Using SIESTA with LDA, density of states near the Fermi level, c-axis product of resistivity and mean free path and c-axis Drude plasma energy were computed for 11 crystals of three elements, and these values make up the table below. All geometries come from an earlier relaxation with PBEsol.

```
crystal         DOS within 0.2 eV of the Fermi level (states/eV per atom)  c-axis product of resistivity and mean free path (×10⁻¹⁶ Ω m²)  c-axis Drude plasma energy (eV)
NbSiC2 (P-4m2)                                                      0.633                                                           13.63                             3.78
TiWC (P3m1)                                                         0.364                                                           35.01                             1.94
NbSiC2 (R3m)                                                        0.460                                                           12.19                             3.85
MoSiGe (I4mm)                                                       0.135                                                           42.05                             2.64
HfWC (P3m1)                                                         0.376                                                           44.41                             1.68
WSiC2 (R3m)                                                         0.393                                                           23.99                             2.91
TiTaC2 (R-3m)                                                       0.295                                                            9.22                             6.26
WSiGe (I4mm)                                                        0.169                                                           33.82                             3.17
MoSiC2 (P-4m2)                                                      0.662                                                            9.34                             4.89
TaSiC2 (P-4m2)                                                      0.511                                                           15.01                             3.78
TaSiC2 (R-3m)                                                       0.263                                                            8.65                             6.36
```

- As a rule, though not without exceptions, a larger c-axis product of resistivity and mean free path goes with a lower c-axis Drude plasma energy in this table.
- Against the tendency, MoSiGe combines a larger c-axis product of resistivity and mean free path than TiWC (42.05 ×10⁻¹⁶ Ω m² against 35.01 ×10⁻¹⁶ Ω m²) with a c-axis Drude plasma energy that is higher (2.64 eV against 1.94 eV).
- Reading down the column, TaSiC2 (R-3m) has the highest c-axis Drude plasma energy, 6.36 eV, and HfWC the lowest, 1.68 eV.
- If only the 3 crystals that contain tantalum are taken, the mean c-axis Drude plasma energy is 5.47 eV. Without them it is 3.11 eV.